Selenium-doped crystals that contain nitrogen: substitution energy, change in volume per atom and distance to the site's neighbours

Below are 11 selenium-doped crystals that contain nitrogen. For each one the substitution energy, change in volume per atom and distance to the site's neighbours were calculated with MACE-MPA-0, using MACE.

| crystal | crystal structure | defect | substitution energy (eV) | change in volume (%) | mean distance to neighbours (Å) |
|---|---|---|---|---|---|
| Ga2PN | Cm | Se-doped, cell of 32 atoms | -0.236 | 0.82 | 2.4805 |
| Al2PN | P3m1 | Se-doped, cell of 36 atoms | -0.072 | 1.02 | 2.4306 |
| AlIn3Sb3N | R3m | Se-doped, +1.2% biaxial strain in the (0001) plane, cell of 32 atoms | -1.415 | 2.71 | 2.5440 |
| AlIn5N6 | P3m1 | Se-doped, cell of 36 atoms | 0.412 | 3.63 | 2.6145 |
| Si2GeN4 | Pm | Se-doped, cell of 28 atoms | 4.101 | 3.96 | 2.2445 |
| BN | wurtzite | Se-doped, cell of 48 atoms | 10.162 | 3.98 | 1.7952 |
| Al2Ga3InN6 | P3m1 | Se-doped, cell of 36 atoms | 2.285 | 4.14 | 2.4644 |
| Li3N | P6/mmm | Se-doped, +1% biaxial strain in the (0001) plane, cell of 32 atoms | -0.907 | 4.43 | 2.3504 |
| Ga3AlN4 | P3m1 | Se-doped, cell of 32 atoms | 2.685 | 4.62 | 2.3006 |
| AlGa4N5 | I-4 | Se-doped, cell of 30 atoms | 1.975 | 4.72 | 2.3419 |
| Ge3N4 | I-43d | Se-doped, cell of 28 atoms | 2.310 | 5.54 | 2.3633 |

There is a trend. A higher substitution energy tends to go with a smaller distance to the site's neighbours. The trend has exceptions. One is Se-doped AlIn5N6. Its substitution energy is 0.412 eV, above the -0.907 eV of Se-doped Li3N. But its distance to the site's neighbours, 2.6145 Å, is larger than the 2.3504 Å of Se-doped Li3N. Another exception is Se-doped Ge3N4 compared with Se-doped AlGa4N5. Its substitution energy is higher: 2.310 eV, while Se-doped AlGa4N5 has 1.975 eV. Still, its distance to the site's neighbours of 2.3633 Å is larger than the 2.3419 Å of Se-doped AlGa4N5. Se-doped AlIn5N6 has the largest distance to the site's neighbours in the table, 2.6145 Å. The smallest distance to the site's neighbours belongs to Se-doped BN, with 1.7952 Å. Split the table in two. The 3 crystals that contain indium have a mean distance to the site's neighbours of 2.5410 Å. The rest have 2.2884 Å.

We treat neutral defects only. Atoms are exchanged with the pure elements, and the energies are given on that basis.